### The mean nearest-neighbour distance, electron–phonon coupling constant and phonon-limited resistivity at 300 K of crystals that contain phosphorus

The table below holds the mean nearest-neighbour distance, electron–phonon coupling constant and phonon-limited resistivity at 300 K of 6 crystals that contain phosphorus. All values were calculated with PBEsol in the unnamed code.

```
crystal,structure,mean nearest-neighbour distance (Å),electron–phonon coupling λ,resistivity from phonons at 300 K (μΩ cm)
LaRu2P2,I4/mmm,2.495,0.7,36
HfP,P6_3/mmc,2.567,0.2,24
CaPd2P2,I4/mmm,2.468,0.4,18
Nb2PC,P6_3/mmc,2.297,0.4,16
Mg2Ni3P,R-3m,2.406,0.3,15
Rh2P,antifluorite,2.374,0.2,4
```

As a tendency, crystals whose phonon-limited resistivity at 300 K is higher also have a larger mean nearest-neighbour distance. A counterexample is LaRu2P2, whose phonon-limited resistivity at 300 K of 36 μΩ cm is higher than the 24 μΩ cm of HfP, while its mean nearest-neighbour distance, 2.495 Å, is smaller than the 2.567 Å found for HfP. In the table, the largest mean nearest-neighbour distance belongs to HfP (2.567 Å) and the smallest mean nearest-neighbour distance to Nb2PC (2.297 Å).